# Table: c-axis product of resistivity and mean free path and formation energy for crystals that contain arsenic

We look at 13 crystals that contain arsenic in this table. The columns hold the c-axis product of resistivity and mean free path and formation energy. Every value was calculated with VASP using PBEsol.

| crystal | c-axis product of resistivity and mean free path (×10⁻¹⁶ Ω m²) | formation energy (eV/atom) |
|---|---|---|
| ZrHfAsC (P3m1) | 30.2 | −0.8792 |
| LaRu2As2 (I4/mmm) | 9.6 | −0.7807 |
| SrCu2As2 (I4/mmm) | 16.2 | −0.5331 |
| SrNi2As2 (I4/mmm) | 11.2 | −0.7058 |
| BaPd2As2 (P4/mmm) | 35.0 | −0.7804 |
| Sc2AsSe (R-3m) | 16.5 | −1.5944 |
| SrIrAs (P6_3/mmc) | 51.5 | −0.6552 |
| SrPdAs (P6_3/mmc) | 52.2 | −0.9584 |
| TaWMoAs3 (R3) | 9.0 | −0.2586 |
| Ga2AsP (R-3m) | 8.5 | −0.0578 |
| TaWMoAs3 (P3m1) | 11.1 | −0.2549 |
| Sc2AsTe (R-3m) | 35.4 | −1.3591 |
| CaCo2As2 (I4/mmm) | 11.7 | −0.6543 |

Start with the extremes. SrPdAs has the largest c-axis product of resistivity and mean free path in the table, at 52.2 ×10⁻¹⁶ Ω m². Ga2AsP has the smallest, at 8.5 ×10⁻¹⁶ Ω m². A rough rule holds in this set. A larger c-axis product of resistivity and mean free path tends to come with a lower formation energy. Treat it as a tendency only. The trend does not hold for every pair. Compare SrCu2As2 with LaRu2As2. The c-axis product of resistivity and mean free path of SrCu2As2 is 16.2 ×10⁻¹⁶ Ω m², that of LaRu2As2 is 9.6 ×10⁻¹⁶ Ω m². But the formation energy of SrCu2As2 is higher, at −0.5331 eV/atom against −0.7807 eV/atom. SrCu2As2 and Sc2AsSe have nearly equal c-axis product of resistivity and mean free path, 16.2 ×10⁻¹⁶ Ω m² and 16.5 ×10⁻¹⁶ Ω m². Yet for SrCu2As2 the formation energy is −0.5331 eV/atom, and for Sc2AsSe it is −1.5944 eV/atom.